Listed below are 12 point defects in crystals that contain nitrogen together with their density of states near the Fermi level and maximum shift of a host atom. These quantities were computed with PBEsol, and the calculations were run in VASP.

| crystal | crystal structure | defect | DOS within 0.4 eV of the Fermi level (states/eV per atom) | max. shift of a host atom (Å) |
|---|---|---|---|---|
| HfTiCN | R3m | Ti vacancy, cell of 27 atoms | 0.197 | 0.125 |
| TiNb2MoN4 | Pmm2 | Mo vacancy, cell of 31 atoms | 0.288 | 0.128 |
| In3As2N | P3m1 | As interstitial, cell of 25 atoms | 0.224 | 1.208 |
| TaNb2N3 | Amm2 | N vacancy (next to 2 Nb and 4 Ta), cell of 29 atoms | 0.220 | 0.017 |
| ScN | rock salt | N vacancy, cell of 31 atoms | 0.148 | 0.073 |
| Ti2CN | R-3m | Ti vacancy (next to 6 N), cell of 31 atoms | 0.225 | 0.075 |
| ZrHfN2 | P4/mmm | N vacancy (next to 4 Hf and 2 Zr), cell of 31 atoms | 0.334 | 0.045 |
| TiMoN2 | Pmm2 | Ti vacancy, cell of 31 atoms | 0.269 | 0.149 |
| TaMoN2 | P3m1 | N vacancy (site 3 of 4), cell of 31 atoms | 0.338 | 0.073 |
| ZrTiNbN3 | I4mm | Nb vacancy, cell of 29 atoms | 0.325 | 0.123 |
| ZrNbCN | P4/mmm | C interstitial, cell of 33 atoms | 0.334 | 0.350 |
| Ta2Nb3CN4 | Cm | Nb vacancy (next to 3 C and 3 N), cell of 29 atoms | 0.288 | 0.144 |

In the present set, the maximum shift of a host atom offers no clear indication of the density of states near the Fermi level.